**Calculated effective hole mass, minimum optical phonon frequency and lattice parameter a for crystals with the wurtzite structure**

This table holds effective hole mass, minimum optical phonon frequency and lattice parameter a of 8 crystals with the wurtzite structure. Each value is an r2SCAN result from GPAW 26.7.0.

| crystal | hole mass (mₑ) | min. optical phonon at Γ (cm⁻¹) | a (Å) |
|---|---|---|---|
| SiC | 0.69 | 271 | 3.0801 |
| BN | 0.66 | 487 | 2.5427 |
| MgSe | 0.63 | 61 | 4.2228 |
| CdS | 0.40 | 43 | 4.1594 |
| BP | 0.34 | 224 | 3.1917 |
| BAs | 0.28 | 139 | 3.3664 |
| CdTe | 0.25 | 30 | 4.6215 |
| GaSb | 0.08 | 43 | 4.3139 |

As a rule, where the minimum optical phonon frequency is higher, the lattice parameter a is smaller. MgSe and CdS go against this. MgSe has the higher minimum optical phonon frequency (61 cm⁻¹ against 43 cm⁻¹), yet its lattice parameter a is larger: 4.2228 Å against 4.1594 Å.